The density and volume per atom of crystals of two elements

Calculations with CHGNet 0.3.0, performed in the chgnet package, provide the density and volume per atom of 15 crystals of two elements, which are shown in the table. The mean atomic mass is not a result of the calculations. It follows directly from the chemical formula.

| crystal | structure | density (g/cm³) | volume per atom (Å³) | mean atomic mass (u) |
|---|---|---|---|---|
| FeS | R-3m | 5.4 | 13.46 | 44 |
| VS2 | Pa-3 | 3.9 | 16.16 | 38 |
| Ni2Cu5 | C2/m | 9.0 | 11.42 | 62 |
| Y2O3 | P-42_1c | 4.0 | 18.64 | 45 |
| MnFe6 | C2/m | 8.9 | 10.44 | 56 |
| Ti2Pd3 | Cmcm | 8.9 | 15.49 | 83 |
| AlAs | rock salt | 4.6 | 18.53 | 51 |
| TiF3 | ReO3 type | 2.8 | 15.40 | 26 |
| SrAl4 | I4/mmm | 2.9 | 22.35 | 39 |
| Nb3Al | Pm-3n | 7.2 | 17.67 | 76 |
| NbO | Pm-3m | 7.0 | 12.94 | 54 |
| ZrO2 | I4_1/amd | 4.6 | 14.90 | 41 |
| Li2Se | antifluorite | 2.9 | 17.98 | 31 |
| Mo3Si | Pm-3n | 8.8 | 14.95 | 79 |
| TiO2 | P6_222 | 2.2 | 20.24 | 27 |

Crystals with a higher density tend to have a smaller volume per atom, although the relation is not strict. The comparison of AlAs with TiF3 runs against this pattern. Although AlAs has a higher density (4.6 g/cm³ versus 2.8 g/cm³), its volume per atom of 18.53 Å³ is larger than that of TiF3 (15.40 Å³). Despite its larger volume per atom, AlAs has the higher density. Its atoms have a mean mass of 51 u, while those of TiF3 have a mean mass of 26 u, and this difference accounts for the result. Averaged over the 3 crystals that contain aluminium, the volume per atom is 19.52 Å³. For the remaining crystals the mean is 15.17 Å³. In this set, SrAl4 stands at the top in volume per atom, with 22.35 Å³, and MnFe6 at the bottom, with 10.44 Å³.